Below are 12 crystals that contain gallium. For each one, the table gives bulk modulus, Young's modulus and minimum direct gap. The values come from rVV10 calculations in the unnamed plane-wave code.

| crystal | bulk modulus (GPa) | Young's modulus (GPa) | minimum direct gap (eV) |
|---|---|---|---|
| GaAsP2Te6 (R3) | 24 | 27.99 | 0.501 |
| GaAsP2Se6 (R3) | 24 | 18.81 | 0.826 |
| Ga3InS4 (P3m1) | 34 | 49.26 | 0.788 |
| Ga2TeSe (R3m) | 29 | 41.96 | 0.343 |
| GaN (zinc blende) | 167 | 253.50 | 1.363 |
| GaSe (R3m) | 31 | 44.99 | 0.306 |
| Ga4Se3S (Cm) | 32 | 46.08 | 0.524 |
| GaBP2 (P-6m2) | 50 | 61.59 | 0.353 |
| GaInSeS2 (Cmc2_1) | 38 | 48.36 | 1.103 |
| AlGa2B2N5 (Imm2) | 224 | 352.72 | 2.987 |
| GaAlP2 (P-4m2) | 79 | 121.74 | 1.718 |
| GaInS2 (P6_3mc) | 33 | 44.01 | 0.558 |

Bulk modulus and Young's modulus tend to go together. Where the bulk modulus is higher, the Young's modulus is usually higher too. Compare GaInSeS2 with Ga3InS4. GaInSeS2 has the higher bulk modulus: 38 GPa against 34 GPa. Its Young's modulus is lower, though: 48.36 GPa against 49.26 GPa. The highest Young's modulus in the table belongs to AlGa2B2N5. The lowest belongs to GaAsP2Se6.